Below are the volume per atom and density of 6 crystals of space group P-3m1 that contain platinum. The values are results of PBE calculations carried out with the unnamed code.

```
crystal	volume per atom (Å³)	density (g/cm³)
YSc2Pt2	24.8	7.6
Pd3PtSe8	20.9	7.6
PtB3	8.6	10.9
Pd2PtSe6	21.1	7.7
FePt2	14.5	17.0
Pt8H	14.3	20.1
```

The density and the volume per atom tend to change in opposite directions: crystals with a higher density mostly have a smaller volume per atom. This does not hold for Pd2PtSe6 and Pd3PtSe8: Pd2PtSe6 has the higher density of the two, 7.7 g/cm³ compared with 7.6 g/cm³, while its volume per atom of 21.1 Å³ is larger than the 20.9 Å³ of Pd3PtSe8. The volume per atom ranges from 8.6 Å³ for PtB3 to 24.8 Å³ for YSc2Pt2.